Crystals that contain sulfur: calculated Young's modulus, density, bulk modulus and minimum optical phonon frequency

For 12 crystals that contain sulfur, the Young's modulus, density, bulk modulus and minimum optical phonon frequency given below were computed with tblite at the GFN1-xTB level.

| crystal | Young's modulus (GPa) | density (g/cm³) | bulk modulus (GPa) | min. optical phonon at Γ (cm⁻¹) |
|---|---|---|---|---|
| AgW3S3 (P6_3/m) | 77.5 | 10.6 | 104.07 | 24.3 |
| LiW3S6 (P-3m1) | 106.5 | 8.0 | 73.07 | 27.1 |
| W3MoSe2S6 (Imm2) | 88.3 | 7.9 | 58.46 | 23.7 |
| NbW3SeS7 (Pm) | 76.8 | 7.7 | 58.28 | 19.4 |
| ZrTaW2S8 (Pmm2) | 62.6 | 7.0 | 57.91 | 20.1 |
| TaWMo2S8 (P3m1) | 68.5 | 6.5 | 58.03 | 13.7 |
| TaWMo2S8 (P-6m2) | 68.4 | 6.5 | 58.20 | 12.3 |
| Mo6PbSe4S4 (P-1) | 72.3 | 6.5 | 65.69 | 65.2 |
| Nb5S4 (I4/m) | 81.2 | 6.3 | 63.16 | 65.4 |
| TaMo3S8 (P-6m2) | 62.2 | 5.7 | 55.55 | 12.8 |
| NbMoS4 (R3m) | 52.6 | 5.2 | 52.62 | 19.7 |
| Ti2NbMoS8 (C2/m) | 43.1 | 4.3 | 27.57 | -85.8 |

The Young's modulus ranges from 43.1 GPa for Ti2NbMoS8 to 106.5 GPa for LiW3S6. With some exceptions, the crystals with a higher bulk modulus also show a higher Young's modulus. One departure from the trend concerns AgW3S3 and W3MoSe2S6: the bulk modulus of AgW3S3 is higher (104.07 GPa versus 58.46 GPa), yet its Young's modulus (77.5 GPa) is lower than that of W3MoSe2S6 (88.3 GPa). The mean Young's modulus is 78.4 GPa for the 7 crystals that contain tungsten and 62.3 GPa for all others.

Negative entries in the table of phonon frequencies correspond to imaginary frequencies. Their presence shows that the structure, as given, is unstable.